In this section we compare 13 crystals that contain aluminium. With rSCAN in VASP, we calculate their volume per atom, formation energy, density and minimum direct gap, which the table lists.

```
crystal            volume per atom (Å³)  formation energy (eV/atom)  density (g/cm³)  minimum direct gap (eV)
AlB3N4 (P-43m)                     6.94                      -1.152              3.5                      4.2
AlBN2 (P-4m2)                      8.03                      -1.185              3.4                      3.6
Y2ScAlO6 (R-3)                    11.29                      -3.753              5.1                      5.0
LiAlF4 (P-43m)                    11.40                      -3.569              2.7                      8.4
Al3Ga3In2N8 (Pm)                  11.99                      -0.849              5.5                      1.5
La2ScAlO6 (R-3)                   12.02                      -3.779              6.2                      4.9
KAlGeO4 (P31c)                    15.39                      -2.494              3.1                      4.4
Al3B2As3P2 (R3m)                  18.21                      -0.269              3.6                      0.8
AlSbAsN (R3m)                     20.53                       0.348              4.8                      1.0
Al4SbAsP2 (P-42m)                 23.10                      -0.553              3.3                      0.9
Al4SbAs3 (P-43m)                  24.43                      -0.519              3.9                      1.1
Al3Sb2As (I-4m2)                  27.19                      -0.364              4.1                      1.3
AlInSbAs (P3m1)                   28.93                      -0.346              4.9                      0.3
```

The formation energy ranges from -3.779 eV/atom for La2ScAlO6 up to 0.348 eV/atom for AlSbAsN. The formation energy and the minimum direct gap mostly move in opposite directions: a higher formation energy usually comes with a smaller minimum direct gap.

The trend breaks for LiAlF4 and La2ScAlO6. Although the formation energy of LiAlF4 is higher (-3.569 eV/atom, compared with -3.779 eV/atom for La2ScAlO6), the minimum direct gap of LiAlF4 is larger (8.4 eV, compared with 4.9 eV). The same happens with AlSbAsN and AlInSbAs. AlSbAsN has the higher formation energy, at 0.348 eV/atom compared with -0.346 eV/atom for AlInSbAs, but its minimum direct gap is larger, at 1.0 eV against 0.3 eV.